Formation energy, mean nearest-neighbour distance, transverse speed of sound and elastic constant C13 in crystals that contain silver

Using UPET and PET-OMat-S, I worked out the formation energy, mean nearest-neighbour distance, transverse speed of sound and elastic constant C13 of 9 crystals that contain silver. The results are gathered in the table.

```
crystal      structure  formation energy (eV/atom)  mean nearest-neighbour distance (Å)  transverse speed of sound (km/s)  C13 (GPa)
AlAgTe2          P-3m1                       -0.20                               2.8983                             1.011      41.64
In2NiAg        Heusler                        0.04                               2.8646                             1.308      73.35
AgMo3           P4/mmm                        0.43                               2.7232                             2.343     139.85
CuAg2Ru           P3m1                        0.27                               2.6849                             2.132      83.28
Ag3Se2         P-42_1m                       -0.05                               2.6616                             1.244      47.82
TiCoAg2           P4mm                       -0.04                               2.6402                             2.037      93.67
ZnCuAgSiTe4        I-4                       -0.17                               2.6235                             1.879      37.33
Co2AgRh           P3m1                        0.19                               2.5207                             2.531      92.17
MnCuAgSnSe4        I-4                       -0.32                               2.4954                             1.719      42.36
```

Of all the crystals in the table, AgMo3 has the highest elastic constant C13, 139.85 GPa. The lowest elastic constant C13, 37.33 GPa, belongs to ZnCuAgSiTe4. I see a general tendency for the formation energy to be higher when the elastic constant C13 is higher. It is a tendency, not a law. TiCoAg2 and CuAg2Ru break the pattern. With 93.67 GPa, TiCoAg2 has the higher elastic constant C13 (against 83.28 GPa for CuAg2Ru), while its formation energy of -0.04 eV/atom is lower than the 0.27 eV/atom of CuAg2Ru.